Using VASP with LDA, we computed Fermi velocity and formation energy for 7 crystals of two elements. The values follow.

| crystal | mean Fermi velocity (×10⁵ m/s) | formation energy (eV/atom) |
|---|---|---|
| WMo3 (P2/m) | 7.341 | -0.0023 |
| AgSe (C2/c) | 6.340 | -0.0193 |
| GaSi (CsCl type) | 14.515 | 0.3491 |
| Li2H (CdI2 type) | 6.093 | -0.3298 |
| Ce3Al (Cu3Au type) | 1.404 | -0.0859 |
| CoCu3 (Cmmm) | 3.807 | 0.1244 |
| SiSn (I-4m2) | 12.644 | 0.2825 |

The highest Fermi velocity belongs to GaSi (14.515 ×10⁵ m/s), the lowest to Ce3Al (1.404 ×10⁵ m/s). Crystals whose formation energy is higher tend to have a higher Fermi velocity as well. An exception: CoCu3 has the higher formation energy (0.1244 eV/atom against -0.0193 eV/atom for AgSe) but a lower Fermi velocity (3.807 ×10⁵ m/s against 6.340 ×10⁵ m/s).